Results for films with (10-10) faces: work function, mean nearest-neighbour distance and surface energy

For each of 11 films with (10-10) faces, we calculated the work function, mean nearest-neighbour distance and surface energy with PBE, using VASP, and the results are collected in the table below.

| crystal | crystal structure | film | work function (eV) | mean nearest-neighbour distance (Å) | surface energy (J/m²) |
|---|---|---|---|---|---|
| Ti2CN(10-10) | R-3m | 3.5 Å | 3.2 | 1.99 | 2.644 |
| TiWC2(10-10) | R-3m | 4.4 Å | 4.5 | 2.00 | 3.376 |
| VWN2(10-10) | P-3m1 | 4.9 Å | 4.6 | 2.04 | 2.005 |
| TaNb3V2N6(10-10) | P-62m | 13.0 Å | 4.1 | 2.11 | 2.706 |
| AlNi(10-10) | R-3m | 4.7 Å | 4.3 | 2.37 | 1.382 |
| TiS(10-10) | NiAs type | 8.5 Å | 3.9 | 2.40 | 1.075 |
| NiPd(10-10) | R-3m | 6.2 Å | 4.9 | 2.50 | 1.622 |
| TiPdGe(10-10) | P-62m | 3.8 Å | 4.5 | 2.57 | 1.592 |
| Hf2S(10-10) | P6_3/mmc | 8.8 Å | 3.9 | 2.57 | 2.046 |
| NiAgSn2(10-10) | P-3m1 | 3.6 Å | 4.3 | 2.61 | 0.730 |
| MgAl(10-10) | R-3m | 8.8 Å | 3.8 | 2.87 | 0.730 |

NiPd(10-10) stands out with the largest work function in the table (4.9 eV), while the smallest work function belongs to Ti2CN(10-10) (3.2 eV). We looked for a connection between surface energy and work function in these data but found none that is clear.